The following table gives substitution energy and change in volume per atom for 10 aluminium-doped crystals. Each value is a calculated one. The method is r2SCAN+SOC, and the program is the unnamed code.

```
crystal     crystal structure                      defect  substitution energy (eV)  change in volume (%)
InS                      Pnnm  Al-doped, cell of 32 atoms                      4.17                -8.798
NbN                 NiAs type  Al-doped, cell of 36 atoms                      2.08                -0.770
W2B                    I4/mcm  Al-doped, cell of 24 atoms                      2.06                 2.927
LiNi2P2                I4/mmm  Al-doped, cell of 25 atoms                      1.77                 0.376
MoSi2                  I4/mmm  Al-doped, cell of 27 atoms                      0.14                 0.582
ZnCu2GeSe4              I-42m  Al-doped, cell of 32 atoms                      0.08                 0.966
W                         bcc  Al-doped, cell of 32 atoms                     -0.01                -0.334
CuSn                NiAs type  Al-doped, cell of 32 atoms                     -0.05                -1.325
Nb                        bcc  Al-doped, cell of 32 atoms                     -0.85                -0.607
CoPtO2                   R-3m  Al-doped, cell of 28 atoms                     -2.83                -0.600
```

Knowing the substitution energy of a crystal here says little about its change in volume per atom. Al-doped W2B has the largest change in volume per atom in the table, 2.927 %. Al-doped InS has the smallest, -8.798 %. The energies are for neutral defects. Atoms are taken from or given to the pure elements.